### The maximum shift of a host atom and outward shift of the neighbours of phosphorus vacancies

The table brings together 19 phosphorus vacancies and their maximum shift of a host atom and outward shift of the neighbours, every figure the result of a calculation with PBEsol, run in VASP 6.6.1.

| crystal | crystal structure | defect | max. shift of a host atom (Å) | mean outward shift of neighbours (Å) |
|---|---|---|---|---|
| Ga2InP3 | P3m1 | P vacancy (next to 1 Ga and 3 In), cell of 23 atoms | 0.360 | −0.20 |
| GaIn5As2P4 | Cm | P vacancy (site 2 of 4), cell of 23 atoms | 0.497 | −0.19 |
| Al5GaP6 | Pm | P vacancy (site 6 of 6), cell of 23 atoms | 0.420 | −0.16 |
| Al7GaP8 | R3m | P vacancy (site 8 of 8), cell of 47 atoms | 0.410 | −0.24 |
| Al4InAs3P2 | R3m | P vacancy (next to 4 Al), cell of 29 atoms | 0.505 | −0.18 |
| Ga2AsP | R3m | P vacancy (site 2 of 2), cell of 31 atoms | 0.351 | −0.10 |
| Ta2Nb3P5 | P-6m2 | P vacancy (site 2 of 3), cell of 29 atoms | 0.043 | −0.01 |
| In5As2P3 | Imm2 | P vacancy (site 2 of 2), cell of 29 atoms | 0.376 | −0.28 |
| LiZnP | half-Heusler | P vacancy, cell of 23 atoms | 0.364 | −0.09 |
| Al2GaInP4 | P3m1 | P vacancy (next to 3 Al and 1 Ga), cell of 31 atoms | 0.456 | −0.13 |
| Al4GaP5 | Cm | P vacancy (site 2 of 5), cell of 29 atoms | 0.371 | −0.22 |
| Ga3AsP2 | Cm | P vacancy (site 3 of 4), cell of 23 atoms | 0.454 | −0.12 |
| Fe2P | P-62m | P vacancy (site 1 of 2), cell of 26 atoms | 0.651 | −0.04 |
| AlGaInP3 | P3m1 | P vacancy (next to 3 Al and 1 Ga), cell of 23 atoms | 0.510 | −0.14 |
| Al4GaInP6 | C222 | P vacancy (next to 4 Al), cell of 23 atoms | 0.400 | −0.16 |
| Al2Ga3P5 | R3m | P vacancy (site 2 of 5), cell of 29 atoms | 0.331 | −0.24 |
| Al3In2P5 | R3m | P vacancy (site 4 of 5), cell of 29 atoms | 0.415 | −0.30 |
| Ga4As3P | R3m | P vacancy, cell of 31 atoms | 0.515 | −0.11 |
| AlGa2AsP2 | P3m1 | P vacancy (next to 1 Al and 3 Ga), cell of 23 atoms | 0.483 | −0.16 |

For maximum shift of a host atom, the P vacancy in Fe2P sits at the upper end of the table with 0.651 Å and the P vacancy in Ta2Nb3P5 at the lower end with 0.043 Å. Knowing the maximum shift of a host atom of a crystal in this table tells one little about its outward shift of the neighbours.